## Longitudinal speed of sound, elastic constant C12, Debye temperature and mean nearest-neighbour distance of selected crystals that contain magnesium

All values below are calculated results, not measurements: longitudinal speed of sound, elastic constant C12, Debye temperature and mean nearest-neighbour distance of 13 crystals that contain magnesium, obtained with SevenNet-0 using SevenNet.

| crystal | structure | longitudinal speed of sound (km/s) | C12 (GPa) | elastic Debye temperature (K) | mean nearest-neighbour distance (Å) |
|---|---|---|---|---|---|
| MgHfZnSnO6 | R3 | 6.148 | 124.32 | 479 | 2.039 |
| MgIn2O4 | spinel | 5.839 | 102.21 | 416 | 2.100 |
| MgSb2O6 | P-42_1m | 6.621 | 124.24 | 526 | 1.962 |
| Mg2Ni2Sn | P4/mbm | 4.522 | 96.38 | 255 | 2.568 |
| Mg2Zn3O5 | I-4m2 | 6.359 | 61.16 | 442 | 1.998 |
| Mg6TeSe5 | P3m1 | 4.460 | 34.08 | 249 | 2.613 |
| MgSc4ZnO8 | F-43m | 7.635 | 107.83 | 584 | 2.072 |
| Mg2Ni3N | R-3m | 6.284 | 103.35 | 464 | 2.274 |
| Mg5HgSe2S4 | P3m1 | 4.509 | 40.22 | 246 | 2.499 |
| MgNiCu | P3m1 | 5.057 | 98.12 | 337 | 2.552 |
| Mg6CdO7 | I4/mmm | 7.707 | 87.11 | 645 | 2.103 |
| Mg3Se2S | P3m1 | 5.009 | 35.84 | 280 | 2.530 |
| MgZnS2 | P4/mmm | 5.802 | 33.83 | 406 | 2.583 |

The highest elastic constant C12 in the table belongs to MgHfZnSnO6 (124.32 GPa), the lowest to MgZnS2 (33.83 GPa). There is an inverse tendency between mean nearest-neighbour distance and elastic constant C12. Where the mean nearest-neighbour distance is larger, the elastic constant C12 is mostly lower. Compare Mg2Ni3N with Mg2Zn3O5: mean nearest-neighbour distance 2.274 Å against 1.998 Å, so Mg2Ni3N has the larger mean nearest-neighbour distance. Its elastic constant C12, 103.35 GPa, is still higher than the 61.16 GPa of Mg2Zn3O5. Splitting the table, the 3 crystals that contain sulfur average 36.63 GPa in elastic constant C12, against 93.88 GPa for all others.